Calculated minimum direct gap, lattice parameter a, maximum zone-centre phonon frequency without LO shift and minimum optical phonon frequency of crystals of space group P2/m that contain bromine

Listed below are the minimum direct gap, lattice parameter a, maximum zone-centre phonon frequency without LO shift and minimum optical phonon frequency of 8 crystals of space group P2/m that contain bromine. None of the values is taken from experiment: each was calculated with PBE+D3(BJ), with the unnamed code used for the runs.

\begin{tabular}{lrrrr}
\hline
crystal & minimum direct gap (eV) & a (Å) & max. phonon at Γ, no LO shift (cm⁻¹) & min. optical phonon at Γ (cm⁻¹) \\
\hline
InCuBr4 & 0.36 & 6.1551 & 200 & 11.5 \\
TaPBr8 & 0.41 & 5.9646 & 257 & -85.3 \\
TaSbBr8 & 0.43 & 6.1610 & 245 & -33.4 \\
TaAsBr8 & 0.55 & 6.0299 & 247 & -58.0 \\
Sc2PBrCl2 & 1.46 & 6.0536 & 429 & -54.8 \\
Al2PBrCl2 & 1.93 & 6.6737 & 539 & 16.6 \\
Lu2PBrCl2 & 1.97 & 6.0397 & 374 & -52.9 \\
CaCdBr4 & 3.02 & 6.3024 & 224 & 48.2 \\
\hline
\end{tabular}

At one end of the range lies Al2PBrCl2, whose lattice parameter a of 6.6737 Å is the largest in the table. At the other end lies TaPBr8, with 5.9646 Å. On the whole, a higher minimum optical phonon frequency is accompanied by a larger lattice parameter a, though some exceptions occur. Exceptions do occur. For InCuBr4, a minimum optical phonon frequency of 11.5 cm⁻¹ is found together with a lattice parameter a of 6.1551 Å, and for TaSbBr8, a minimum optical phonon frequency of −33.4 cm⁻¹ together with a lattice parameter a of 6.1610 Å. Thus InCuBr4 has the higher minimum optical phonon frequency, but its lattice parameter a is smaller. A mean lattice parameter a of 6.0518 Å is obtained for the 3 crystals that contain tantalum, and one of 6.2449 Å for the rest.

A negative value in the phonon frequency column is to be read as an imaginary frequency. Such a frequency shows that the structure, as given, is not stable. The calculations do not decide whether all the crystals can be made, and some of them have not been made at all.